Calculated change in volume per atom, substitution energy and distance to the site's neighbours of silicon-doped crystals

Listed below are 9 silicon-doped crystals, each with its change in volume per atom, substitution energy and distance to the site's neighbours as calculated with PET-OMat-S in UPET 0.3.1.

| crystal | crystal structure | defect | change in volume (%) | substitution energy (eV) | mean distance to neighbours (Å) |
|---|---|---|---|---|---|
| Ag3AsO4 | P-43n | Si-doped, cell of 32 atoms | -2.4 | -3.48 | 1.66 |
| NaSnSb | P6_3mc | Si-doped, cell of 24 atoms | -2.3 | 0.96 | 3.00 |
| ZnAl2 | P-3m1 | Si-doped, cell of 24 atoms | -0.7 | 0.33 | 2.83 |
| Al5Cu2 | P-1 | Si-doped, cell of 35 atoms | -0.5 | 0.54 | 2.72 |
| Ga2InAs3 | Cmc2_1 | Si-doped, cell of 24 atoms | -0.1 | 0.97 | 2.45 |
| Al2InAs3 | P3m1 | Si-doped, cell of 24 atoms | 0.0 | 1.45 | 2.47 |
| AlInSbP | Pmm2 | Si-doped, cell of 32 atoms | 0.4 | 1.22 | 2.54 |
| AlIn2AsP2 | P3m1 | Si-doped, cell of 24 atoms | 0.8 | 1.58 | 2.51 |
| Cu2ZnSnSe4 | I-4 | Si-doped, cell of 32 atoms | 3.1 | 1.78 | 2.36 |

Crystals with a larger change in volume per atom mostly have a higher substitution energy as well. For Si-doped ZnAl2, the change in volume per atom of -0.7 % exceeds the -2.3 % of Si-doped NaSnSb, yet its substitution energy is lower, 0.33 eV against 0.96 eV, contrary to the trend. Between Si-doped Ag3AsO4 and Si-doped Cu2ZnSnSe4 lies the full spread in substitution energy, from -3.48 eV to 1.78 eV.

The energies listed are for neutral defects, with atoms exchanged with the pure elements.